For 13 crystals of three elements, the transverse speed of sound and density were determined by calculation. The method was MACE-MPA-0 and the code was MACE 0.3.16.

```
crystal	transverse speed of sound (km/s)	density (g/cm³)
GaCo4Ru3 (P4/mmm)	3.18	10.147
GdAl3Ni (I4mm)	3.04	5.426
YSc3N (Pm-3m)	3.03	3.983
SrCu7O12 (Im-3)	3.02	5.945
GaB6As (C2)	2.86	4.032
AlGa2As3 (P3m1)	2.72	4.599
Ta5NbN3 (Cm)	2.72	14.097
Al2CoPd6 (Cm)	2.19	9.474
AlFe6Ge2 (P-62m)	2.16	7.473
Pd2TeSe3 (P2_1)	1.73	7.394
SrLaSn8 (Amm2)	1.62	6.822
In2SeS (Pmn2_1)	1.47	5.232
Hg3Sb2P4 (P-43m)	1.17	6.723
```

Values of the density range from 3.983 g/cm³ for YSc3N to 14.097 g/cm³ for Ta5NbN3. No clear relationship between the density and the transverse speed of sound emerges from this table.